### On the ionisation energy and effective electron mass of sheets that contain selenium

What follows is a table of 15 sheets that contain selenium together with their ionisation energy and effective electron mass. The values are not measured but calculated, using PBEsol as implemented in GPAW 26.7.0.

| crystal | ionisation energy (eV) | electron mass (mₑ) |
|---|---|---|
| As4Se5S | 5.273 | 0.10 |
| Bi4Se5S | 5.897 | 0.11 |
| Bi2Sb2Te2SeS3 | 5.866 | 0.16 |
| In8Te2Se5S | 5.807 | 0.18 |
| As4SeS5 | 5.632 | 0.80 |
| ScSbTeSe2 | 5.664 | 0.16 |
| BiSb3Te3Se3 | 5.142 | 0.10 |
| BiSb3Te4SeS | 5.015 | 0.09 |
| Ga2TeSe | 5.556 | 0.15 |
| Bi3SbTe3Se3 | 5.330 | 0.10 |
| Ga2SeS | 6.024 | 0.21 |
| In2SeS | 6.189 | 0.21 |
| ZrPtSe2S2 | 5.357 | 0.41 |
| BiSb5Te6Se3 | 5.021 | 0.09 |
| Ga3In3Te2Se4 | 5.516 | 0.17 |

The ionisation energy broadly follows the effective electron mass, so that crystals whose effective electron mass is larger tend to have an ionisation energy that is higher too. The tendency does not hold everywhere. Compared with Bi4Se5S, ZrPtSe2S2 has the larger effective electron mass (0.41 mₑ against 0.11 mₑ) but an ionisation energy that is lower, 5.357 eV against 5.897 eV.